The following table gives the mean nearest-neighbour distance and formation energy of 13 crystals that contain cobalt, as calculated with MACE-MPA-0 in MACE 0.3.16. Unlike the other columns, the mean atomic mass was derived from the formula of each crystal rather than calculated.

```
crystal             mean atomic mass (u)  mean nearest-neighbour distance (Å)  formation energy (eV/atom)
CoNiPt2 (I4/mmm)                  126.95                                2.653                       −0.10
Co3Pt (Cu3Au type)                 92.97                                2.588                       −0.06
LuGa5Co (P4/mmm)                   83.22                                2.603                       −0.46
Nb4CoP (P4/mcc)                    76.92                                2.597                       −0.47
Fe7Co5Pt2 (Cmmm)                   76.84                                2.482                       −0.03
Co2Pd (I4/mcm)                     74.76                                2.277                        0.42
Co2Ru (I4/mcm)                     72.98                                2.265                        0.53
TaCo6SiGe (P-6)                    70.58                                2.398                       −0.11
CoNi (Fd-3m)                       58.81                                2.493                        0.01
Co3NiSi4 (R3)                      43.48                                2.322                       −0.58
FeCo3S8 (R-3)                      40.76                                2.199                       −0.39
V2CoNiSi8 (C2/m)                   37.02                                2.326                       −0.26
Co2Si5 (P4/mmm)                    36.90                                2.352                       −0.24
```

Ordering the crystals by mean atomic mass did not bring their formation energy into any evident pattern. The highest formation energy in the table was found for Co2Ru (0.53 eV/atom), the lowest for Co3NiSi4 (−0.58 eV/atom).